Computed distance to the site's neighbours, maximum gap near the Fermi level and change in volume per atom of point defects in crystals that contain arsenic

This table covers 10 point defects in crystals that contain arsenic. Its columns show the distance to the site's neighbours, maximum gap near the Fermi level and change in volume per atom. Each value is the result of a calculation with LDA, done in VASP.

```
crystal     crystal structure                      defect  mean distance to neighbours (Å)  max. gap near the Fermi level (eV)  change in volume (%)
Al2InAsP2                P3m1                      25% Se                           2.5669                                 0.6                   3.7
LiAsO3                    R-3                    12.5% Zn                           1.9908                                 3.3                   2.5
Ga2AsP                     Pm  Se-doped, cell of 24 atoms                           2.5213                                 0.7                   1.3
Ga6As5P                  P3m1  Hg-doped, cell of 36 atoms                           2.5320                                 0.2                   1.1
GaAlAs2                   R3m  Ge-doped, cell of 28 atoms                           2.4100                                 0.7                   0.2
AlGa4As3P2                R3m  Ge-doped, cell of 30 atoms                           2.3824                                 0.6                   0.1
AlIn3As3P                 R3m                    8.33% Mg                           2.5222                                 0.4                  -0.5
AlAs                 wurtzite                      25% Zn                           2.4352                                 0.9                  -1.3
Al4AsP3                    Pm                      25% Zn                           2.3523                                 1.3                  -1.4
Al3As2P                 I-4m2   N-doped, cell of 30 atoms                           1.9783                                 1.2                  -4.4
```

The distance to the site's neighbours and the maximum gap near the Fermi level tend to move in opposite directions. Where the distance to the site's neighbours is larger, the maximum gap near the Fermi level is usually smaller. Se-doped Ga2AsP and Ge-doped AlGa4As3P2 go against the trend. The distance to the site's neighbours is 2.5213 Å for Se-doped Ga2AsP and 2.3824 Å for Ge-doped AlGa4As3P2. But the maximum gap near the Fermi level is 0.7 eV for Se-doped Ga2AsP and 0.6 eV for Ge-doped AlGa4As3P2, so it is larger for Se-doped Ga2AsP.

By distance to the site's neighbours, LiAsO3 with 12.5% Zn and N-doped Al3As2P are almost twins, at 1.9908 Å and 1.9783 Å. By maximum gap near the Fermi level they are not. It is 3.3 eV for LiAsO3 with 12.5% Zn and 1.2 eV for N-doped Al3As2P. Al2InAsP2 with 25% Se has the largest distance to the site's neighbours in the table, at 2.5669 Å. N-doped Al3As2P has the smallest, at 1.9783 Å.